**A comparison of formation energies across crystals that contain selenium**

For 11 crystals that contain selenium, we collect here the formation energies as obtained from PBEsol calculations carried out in VASP. The mean atomic mass is not a result of the calculations but follows directly from the chemical formula.

```
crystal        structure  mean atomic mass (u)  formation energy (eV/atom)
Al3InAg4Se8           C2                    79                     -0.5191
Cd2Hg3Se2S3          R3m                   108                     -0.3468
Zn2BeSe3           I-4m2                    63                     -0.6866
Mg2Cd2Te3Se         Fmm2                    92                     -0.6630
Cs2TeSe4            C2/m                   101                     -0.6491
MnFePb4Te2Se4       P3m1                   126                     -0.2596
Zn4CdSe3S2         I-4m2                    67                     -0.6812
LiScSeS             P3m1                    41                     -1.5108
Cd7HgTe2Se6         Amm2                   107                     -0.4602
SnPb5Se3S3          C2/m                   124                     -0.5247
Sn4TeSeS2             Pm                    93                     -0.3940
```

The formation energy ranges from -1.5108 eV/atom for LiScSeS to -0.2596 eV/atom for MnFePb4Te2Se4. On the whole, the formation energy is higher where the mean atomic mass is higher, although the trend is not strict. Among the departures from this tendency is SnPb5Se3S3. Its mean atomic mass of 124 u exceeds the 93 u of Sn4TeSeS2, whereas its formation energy (-0.5247 eV/atom) is lower than the -0.3940 eV/atom found for Sn4TeSeS2.